**Density of states near the Fermi level, distance to the site's neighbours and change in volume per atom of gold-doped crystals that contain copper from calculation**

The density of states near the Fermi level, distance to the site's neighbours and change in volume per atom shown in the table for 14 gold-doped crystals that contain copper are not measured but computed, using r2SCAN as implemented in VASP 6.6.1.

\begin{tabular}{lrrrrr}
\hline
crystal & crystal structure & defect & DOS within 0.4 eV of the Fermi level (states/eV per atom) & mean distance to neighbours (Å) & change in volume (\%) \\
\hline
NiCuSi & half-Heusler & Au-doped, cell of 24 atoms & 0.457 & 2.4308 & 2.3 \\
Al3Cu2 & P-3m1 & Au-doped, cell of 30 atoms & 0.233 & 2.6968 & 1.8 \\
SrCu2As2 & I4/mmm & Au-doped, cell of 25 atoms & 0.326 & 2.6282 & 1.8 \\
CuPt7 & Fm-3m & Au-doped, cell of 32 atoms & 1.099 & 2.7848 & 0.5 \\
Ba2CuHgO4 & P4/mmm & Au-doped, cell of 32 atoms & 0.108 & 2.0397 & 3.1 \\
Al2CuPt & P4mm & Au-doped, cell of 32 atoms & 0.301 & 2.7485 & 0.6 \\
ZrCuSi2 & P4/nmm & Au-doped, cell of 32 atoms & 0.348 & 2.5751 & 1.4 \\
SrCu2O3 & Cmmm & Au-doped, cell of 36 atoms & 0.294 & 2.0367 & 1.5 \\
Al3NiCu & P-3m1 & Au-doped, cell of 30 atoms & 0.192 & 2.6646 & 1.8 \\
InCu2Ag3 & P-6m2 & Au-doped, cell of 24 atoms & 0.273 & 2.9184 & 0.0 \\
Al2CuO4 & spinel & Au-doped, cell of 28 atoms & 0.276 & 2.1021 & 3.6 \\
MgCu & CsCl type & Au-doped, cell of 32 atoms & 0.273 & 2.6849 & -0.8 \\
Mg3CuO4 & Pm-3m & Au-doped, cell of 32 atoms & 0.299 & 2.2550 & 3.7 \\
Al5Cu & P-3m1 & Au-doped, cell of 24 atoms & 0.376 & 2.7413 & 1.6 \\
\hline
\end{tabular}

Au-doped CuPt7 stands out with a density of states near the Fermi level of 1.099 states/eV per atom, the highest in the table, while the density of states near the Fermi level of Au-doped Ba2CuHgO4, at 0.108 states/eV per atom, is the lowest. No clear trend emerges when the density of states near the Fermi level is set against the distance to the site's neighbours for the crystals listed here.